A table of effective hole mass and band gap for crystals that contain lead

We calculated the effective hole mass and band gap of 6 crystals that contain lead with PBE in CP2K, and the results are listed below. All calculations start from crystal structures relaxed with PBEsol. The mean atomic mass is not a result of the calculations. It follows directly from the formula.

| crystal | hole mass (mₑ) | band gap (eV) | mean atomic mass (u) |
|---|---|---|---|
| CdPbSe2 (Pmn2_1) | 0.3 | 0.58 | 119 |
| TaAlPb2O6 (Pmm2) | 0.5 | 1.58 | 72 |
| Li2Ta2PbO7 (I4/mmm) | 1.0 | 2.27 | 58 |
| ZrPbBi2O6 (Pmm2) | 1.1 | 0.89 | 81 |
| BaTiSnPbO6 (I-4) | 1.2 | 2.85 | 61 |
| Sr2HfPbO6 (Fm-3m) | 1.3 | 2.80 | 66 |

On the whole, crystals with a higher mean atomic mass have a smaller band gap, though not every pair follows this. Not every crystal fits, though. BaTiSnPbO6 has a higher mean atomic mass than Li2Ta2PbO7 (61 u against 58 u), yet a larger band gap (2.85 eV against 2.27 eV). No crystal here goes above the band gap of BaTiSnPbO6, which is 2.85 eV, or below that of CdPbSe2, which is 0.58 eV.